Table of outward shift of the neighbours, maximum shift of a host atom and defect formation energy: point defects in crystals that contain gallium

The outward shift of the neighbours, maximum shift of a host atom and defect formation energy of 8 point defects in crystals that contain gallium were computed with GPAW, using PBEsol, and are shown in the following table.

| crystal | crystal structure | defect | mean outward shift of neighbours (Å) | max. shift of a host atom (Å) | defect formation energy (eV) |
|---|---|---|---|---|---|
| LiGaS2 | P3m1 | Ga vacancy, cell of 35 atoms | −0.186 | 0.747 | 4.22 |
| YGa3 | P6_3/mmc | Y-on-Ga antisite, cell of 24 atoms | 0.040 | 0.320 | 3.56 |
| GaGeTe | – | Te vacancy, sheet, cell of 23 atoms | −0.152 | 0.534 | 2.49 |
| Ga13C2 | R-3m | Ga vacancy (next to 6 Ga), cell of 29 atoms | −0.295 | 0.727 | 1.82 |
| Ti4AlGaC2 | P-6m2 | Ti-on-Al antisite, cell of 32 atoms | 0.004 | 0.031 | 1.26 |
| Ti6Ga16Ni7 | Fm-3m | Ni vacancy (site 1 of 2), cell of 28 atoms | −0.125 | 0.215 | 0.92 |
| AlGaSbAs | P3m1 | Ga-on-Al antisite, cell of 36 atoms | 0.004 | 0.019 | 0.21 |
| GaInS3 | R32 | In-on-Ga antisite, cell of 30 atoms | 0.102 | 0.133 | 0.03 |

The defect formation energy ranges from 0.03 eV for the In-on-Ga antisite in GaInS3 to 4.22 eV for the Ga vacancy in LiGaS2. On the whole, a larger maximum shift of a host atom goes together with a higher defect formation energy in this table. Compare the Ga vacancy in Ga13C2 with the Y-on-Ga antisite in YGa3. The maximum shift of a host atom of the Ga vacancy in Ga13C2 is larger (0.727 Å against 0.320 Å), while its defect formation energy is lower (1.82 eV against 3.56 eV), contrary to the tendency. Defect energies are given for neutral defects, where atoms are taken from or given to the pure elements.